For 14 crystals that contain oxygen, the maximum atomic spin moment and degree of spin polarisation near the Fermi level were calculated with PBE in VASP. The results are given below.

| crystal | structure | max. spin moment of an atom (μB) | degree of spin polarisation (%) |
|---|---|---|---|
| Li2VInO4 | P2/m | 1.8 | 100 |
| LuTiAl2O6 | P4/mmm | 1.0 | 100 |
| BaSrDySbO6 | F-43m | 4.8 | 100 |
| SrCaTiFeO6 | F-43m | 1.6 | 99 |
| LuMnAg2O4 | C2/m | 3.6 | 98 |
| Mg2CrO4 | I4/mmm | 1.8 | 96 |
| Ca2TaRuO6 | I4/m | 0.8 | 93 |
| LiMnO2 | R-3m | 3.7 | 93 |
| Cu2HgSiO4 | P-3m1 | 0.2 | 45 |
| CoNiPd2O4 | C2/m | 0.7 | 41 |
| CaMnSO | Pmmm | 3.6 | 40 |
| FePbCO2 | P4/mmm | 2.1 | 36 |
| CsLuMn2O6 | P-6m2 | 2.7 | 19 |
| CaRu2PbO6 | P4/mmm | 1.3 | 5 |

BaSrDySbO6 shows the largest maximum atomic spin moment in the table (4.8 μB). The smallest maximum atomic spin moment belongs to Cu2HgSiO4 (0.2 μB). Knowing the degree of spin polarisation near the Fermi level of a crystal here says little about its maximum atomic spin moment. The degree of spin polarisation near the Fermi level is almost equal for BaSrDySbO6 and SrCaTiFeO6, at 100 % and 99 %. Their maximum atomic spin moment differs clearly, with 4.8 μB against 1.6 μB.